Calculated minimum direct gap and ionisation energy for sheets that contain hydrogen

Listed below are 12 sheets that contain hydrogen with their minimum direct gap and ionisation energy. All values were calculated with r2SCAN+D3(BJ) in VASP 6.6.1.

| crystal | form | minimum direct gap (eV) | ionisation energy (eV) |
|---|---|---|---|
| CdH2O2 | single layer | 2.9 | 4.650 |
| ZnCdH4O4 | single layer | 2.8 | 4.307 |
| MgCdH4O4 | single layer | 3.3 | 4.407 |
| AlHO2 | 5 layers | 5.2 | 5.903 |
| LiHO | single layer | 4.7 | 5.414 |
| Mg2H2O3 | 2 layers | 3.4 | 3.989 |
| ScHO2 | 2 layers | 4.9 | 5.567 |
| MgAl2H8 | 2 layers | 5.6 | 8.145 |
| SnH4N2F2 | single layer | 4.4 | 6.256 |
| SiH | 3 layers | 2.5 | 5.290 |
| MgH2O2 | 2 layers | 4.1 | 4.675 |
| CaH2O2 | 2 layers | 4.5 | 5.121 |

Where the ionisation energy is higher, the minimum direct gap is mostly larger too. Against this tendency, SiH has a higher ionisation energy than Mg2H2O3 (5.290 eV against 3.989 eV) and still a smaller minimum direct gap (2.5 eV against 3.4 eV). A further exception is found for SnH4N2F2 and LiHO: SnH4N2F2 has the higher ionisation energy (6.256 eV against 5.414 eV), yet its minimum direct gap is smaller than that of LiHO (4.4 eV against 4.7 eV). The ionisation energy ranges from 3.989 eV for Mg2H2O3 to 8.145 eV for MgAl2H8. A mean ionisation energy of 4.893 eV is found for the 9 crystals that contain oxygen, compared with 6.564 eV for the rest.